# Calculated band gap on the k-point mesh and volume per atom for crystals of four elements

Calculated values of the band gap on the k-point mesh and volume per atom for 11 crystals of four elements are collected in the table. The calculations used PBE+U in VASP. Gaps under 0.1 eV are given as zero. One column is not a calculated result: the mean atomic mass, which is fixed by the formula.

```
crystal               gap on the k-point mesh (eV)  volume per atom (Å³)  mean atomic mass (u)
ScNbCo2O6 (R3)                                2.34                 11.41                    35
LiVSnO4 (Imma)                                2.03                 12.03                    34
SrCoC2O6 (C2/m)                               2.81                 12.04                    27
Na2VMo2O8 (P-1)                               1.42                 12.17                    32
BaAl4NiO8 (Imm2)                              3.46                 12.52                    31
LiFePd2O4 (P4/nmm)                            1.12                 12.59                    42
BaSrCr2O6 (P6_3/mmc)                          0.28                 12.85                    42
EuIn2Co4Ni5 (P4/mbm)                          0.00                 14.01                    76
TlNi2PbF9 (C2/c)                              1.68                 14.02                    54
GdYMg2Ni8 (R3m)                               0.00                 14.30                    64
KFePtF5 (Imma)                                0.54                 16.22                    48
```

Grouping the crystals helps here: the 7 that contain oxygen have a mean band gap on the k-point mesh of 1.92 eV, the rest a mean of 0.55 eV. On the whole, the band gap on the k-point mesh is smaller where the mean atomic mass is higher. Against this tendency, TlNi2PbF9 has a higher mean atomic mass than BaSrCr2O6 (54 u against 42 u) and still a larger band gap on the k-point mesh (1.68 eV against 0.28 eV). Another case to look at is ScNbCo2O6 compared with Na2VMo2O8. Although ScNbCo2O6 has the higher mean atomic mass of the two, at 35 u against 32 u, its band gap on the k-point mesh is larger: 2.34 eV for ScNbCo2O6, 1.42 eV for Na2VMo2O8.

Some of the crystals here exist only on paper, and calculations such as these do not reveal which of them can be made.